# Results for crystals of space group P3m1 that contain nitrogen, elastic constant C44, refractive index and basal-plane phonon-limited electron mobility at 300 K

Here are calculated values for 9 crystals of space group P3m1 that contain nitrogen, covering elastic constant C44, refractive index and basal-plane phonon-limited electron mobility at 300 K, obtained with PBEsol using Quantum ESPRESSO. Mobilities combine HSE06 bands (VASP) with GGA electron–phonon couplings (Quantum ESPRESSO).

| crystal | C44 (GPa) | long-wavelength refractive index | basal-plane phonon-limited electron mobility at 300 K (cm²/(V s)) |
|---|---|---|---|
| AlGa2N3 | 93.8 | 2.3 | 1323.4 |
| ScGaN2 | 54.4 | 2.5 | 835.3 |
| Al2GaN3 | 97.5 | 2.2 | 475.4 |
| YAlN2 | 35.0 | 2.5 | 397.1 |
| YScGaN3 | 79.7 | 3.1 | 302.8 |
| ScGaInN3 | 95.1 | 3.1 | 259.6 |
| ScAlGaN3 | 119.9 | 2.8 | 223.4 |
| AlBN2 | 120.3 | 2.2 | 97.4 |
| YScN2 | 104.4 | 2.7 | 66.2 |

AlBN2 has the highest elastic constant C44 in the table at 120.3 GPa, while YAlN2 has the lowest at 35.0 GPa. The elastic constant C44 and the basal-plane phonon-limited electron mobility at 300 K broadly run against each other here: where the first is higher, the second is usually lower. This does not hold for AlGa2N3 and YAlN2: the elastic constant C44 of AlGa2N3 is higher (93.8 GPa compared with 35.0 GPa), but its basal-plane phonon-limited electron mobility at 300 K is higher, 1323.4 cm²/(V s) against 397.1 cm²/(V s). AlGa2N3 and ScGaInN3 have nearly the same elastic constant C44 (93.8 GPa and 95.1 GPa), yet their basal-plane phonon-limited electron mobility at 300 K differs clearly, at 1323.4 cm²/(V s) and 259.6 cm²/(V s).